Calculated bulk modulus, density and volume per atom for crystals of three elements

The table below lists the bulk modulus, density and volume per atom of 13 crystals of three elements, all calculated with PET-OMAD-S in UPET.

```
crystal,structure,bulk modulus (GPa),density (g/cm³),volume per atom (Å³)
Al3GaSb4,Pm,50.18,4.568,28.976
WMo2O9,Cmmm,169.23,4.806,14.965
Ta2MoO8,Cmmm,220.92,6.435,13.743
PdPtTe4,P2_1/c,89.07,9.427,23.837
MgZnSn,half-Heusler,54.61,5.426,21.257
Pt2SiGe,Pmn2_1,174.87,13.150,15.496
Zn2BeCu3,P-3m1,130.68,7.965,11.481
LuTiRu2,Heusler,167.59,11.148,15.826
YSc2N3,P2_1/m,186.27,5.012,12.194
HfAgSi2,P4/nmm,130.87,8.751,16.249
MgHfBi2,R-3m,56.76,9.699,26.568
BeHgS2,P-4m2,74.42,5.980,19.002
Ga5InAs6,P3m1,61.12,5.347,23.626
```

Crystals with a higher bulk modulus tend to have a smaller volume per atom. One exception is Pt2SiGe. Its bulk modulus of 174.87 GPa is higher than the 130.68 GPa of Zn2BeCu3, but its volume per atom, at 15.496 Å³, is larger than that of Zn2BeCu3, at 11.481 Å³. No crystal here exceeds Ta2MoO8 in bulk modulus, which reaches 220.92 GPa, and none falls below Al3GaSb4, at 50.18 GPa.